## Calculated values: formation energy, density and volume per atom of crystals that contain nickel

Below are 7 crystals that contain nickel with their formation energy, density and volume per atom. The values come from calculations with PBE, run in SIESTA. The mean atomic mass is not a calculated result. It follows from the formula.

| crystal | structure | formation energy (eV/atom) | mean atomic mass (u) | density (g/cm³) | volume per atom (Å³) |
|---|---|---|---|---|---|
| LiAl2Ni | Heusler | -0.46 | 29.9 | 3.86 | 12.85 |
| Fe2NiMo2Si4 | P3m1 | -0.05 | 52.7 | 6.22 | 14.07 |
| Ti4Ni2PdPtSi4 | Pm | -0.89 | 60.2 | 7.05 | 14.18 |
| NiPdGe2 | Pmc2_1 | -0.33 | 77.6 | 8.40 | 15.34 |
| In2Ni4CuAg | Pm | 0.03 | 79.5 | 9.23 | 14.30 |
| Al5Ni2Pt2Ir | Cm | -0.76 | 83.5 | 9.32 | 14.87 |
| Ni3Ag3Sn2 | Pmm2 | 0.10 | 92.1 | 9.37 | 16.32 |

The volume per atom is largest for Ni3Ag3Sn2 (16.32 Å³) and smallest for LiAl2Ni (12.85 Å³). Crystals with a higher mean atomic mass mostly have a larger volume per atom too. One exception is In2Ni4CuAg against NiPdGe2. In2Ni4CuAg has the higher mean atomic mass (79.5 u against 77.6 u), but its volume per atom is smaller: 14.30 Å³ against 15.34 Å³. Volumes from PBE tend to be slightly larger than measured ones. So the densities are slightly too low.